Calculated net spin moments per atom of crystals that contain niobium

For 9 crystals that contain niobium, net spin moments per atom were computed with VASP at the LAK level and are collected below. Geometry relaxation had been carried out with r2SCAN before these calculations. The mean atomic mass is not a calculated result but follows from the formula.

```
crystal     structure  mean atomic mass (u)  net moment per atom (μB)
TiNbV2O8         P2/m                    31                      0.25
TiNbO4          I-4m2                    34                      0.14
NbVO4         P-42_1m                    35                      0.33
NbVO4           I-4m2                    35                      0.33
Ti2TaNbO8        C222                    41                      0.16
ZrHfNbVO8         I-4                    45                      0.17
Ba2NbFeO6       Fm-3m                    52                      0.50
Hf2NbVO8          I-4                    52                      0.17
Ta2Nb2CrN5      P-6m2                    67                      0.12
```

Across these crystals, mean atomic mass does not follow net spin moment per atom in any evident way. Across the set, net spin moment per atom spans 0.12 μB (Ta2Nb2CrN5) to 0.50 μB (Ba2NbFeO6).